Values: band gap, effective hole mass and density of 18 crystals of space group P1, obtained from PBEsol calculations run in VASP 6.6.1. These calculations do not show whether all of these crystals can be made. Some exist only on paper.

| crystal | band gap (eV) | hole mass (mₑ) | density (g/cm³) |
|---|---|---|---|
| MgZn3Cl8 | 4.26 | 1.4 | 2.67 |
| Li4Al3GaO8 | 4.45 | 3.5 | 3.09 |
| Si2SnS3O3 | 1.89 | 1.9 | 3.13 |
| Si8GeSn | 0.44 | 0.2 | 3.22 |
| Al5InAs2P4 | 1.34 | 0.3 | 3.30 |
| Mg3ZnSi4As8 | 1.05 | 0.2 | 3.84 |
| ZrGe2S2O4 | 2.32 | 1.7 | 3.90 |
| Li4Ge3SnN4O4 | 2.75 | 0.9 | 4.40 |
| Al2Cu2TeSeS2 | 1.14 | 0.4 | 4.49 |
| Zn6AlGa2BN8 | 0.84 | 1.1 | 4.74 |
| AlGa7In4As6P6 | 0.31 | 0.1 | 4.83 |
| HfTi7O16 | 2.41 | 1.5 | 4.87 |
| HfSiGe2N4O2 | 3.06 | 3.6 | 4.96 |
| Zr3HfS8 | 0.52 | 0.4 | 4.97 |
| Ga6As3PN2 | 0.91 | 0.4 | 5.49 |
| Hf3Si6Ge3N16 | 2.91 | 2.3 | 5.53 |
| Zn4Si2GeSnN8 | 1.88 | 0.6 | 5.72 |
| ZrCdAu6SeS5 | 0.47 | 1.5 | 8.29 |

Where the effective hole mass is larger, the band gap tends to be larger too. The trend fails for ZrCdAu6SeS5 against Al5InAs2P4. With the larger effective hole mass (1.5 mₑ against 0.3 mₑ), ZrCdAu6SeS5 has the smaller band gap (0.47 eV against 1.34 eV).